Calculated effective hole mass, effective electron mass and band gap of crystals that contain selenium

The table below lists the effective hole mass, effective electron mass and band gap of 10 crystals that contain selenium, as calculated with PBEsol in VASP.

| crystal | structure | hole mass (mₑ) | electron mass (mₑ) | band gap (eV) |
|---|---|---|---|---|
| SiSe2 | P4_12_12 | 0.50 | 0.51 | 1.343 |
| Zn3Cd5Se4S4 | Cm | 0.24 | 0.09 | 0.684 |
| BaSeS3 | P2_1/m | 0.62 | 0.41 | 0.836 |
| In2Se2S | P1 | 0.36 | 0.13 | 1.091 |
| Mg6Te3Se2S | Pm | 0.67 | 0.20 | 1.853 |
| NaGaSe2 | R-3m | 0.47 | 0.32 | 0.486 |
| MnCdSeS | Cm | 1.12 | 0.21 | 0.869 |
| ZnBeCd2Se4 | Pmm2 | 0.23 | 0.11 | 1.084 |
| W3MoSe12 | P4 | 0.60 | 0.31 | 0.379 |
| Mg4Te3Se | P3m1 | 0.50 | 0.20 | 1.933 |

The band gaps range from 0.379 eV for W3MoSe12 to 1.933 eV for Mg4Te3Se. Within this set, the band gap cannot be inferred from the effective electron mass in any clear way.

Measured band gaps are usually larger than those calculated with PBEsol.